Calculated electron affinity and band gap are given for 6 films with (110) faces, using optB88-vdW as implemented in SIESTA. Geometry relaxation had been carried out with r2SCAN before these calculations.

| crystal | crystal structure | film | electron affinity (eV) | band gap (eV) |
|---|---|---|---|---|
| Al4CO4(110) | Cmc2_1 | 9.6 Å | 4.2 | 0.2 |
| InSb(110) | zinc blende | 6.9 Å | 4.3 | 0.3 |
| ZnSnSb2(110) | I-42d | 4.4 Å | 4.3 | 0.6 |
| Ba2MgSO6(110) | Fm-3m | 5.5 Å | 3.0 | 1.5 |
| SiGe(110) | zinc blende | 3.9 Å, H-capped | 2.8 | 2.3 |
| Rb2SiF6(110) | Fm-3m | 12.2 Å | 1.2 | 6.9 |

Across the set, band gap spans 0.2 eV (Al4CO4(110)) to 6.9 eV (Rb2SiF6(110)). Crystals with a larger electron affinity tend to have a smaller band gap. An exception is ZnSnSb2(110), whose electron affinity of 4.3 eV exceeds that of Al4CO4(110) (4.2 eV), yet whose band gap (0.6 eV) is larger than that of Al4CO4(110) (0.2 eV).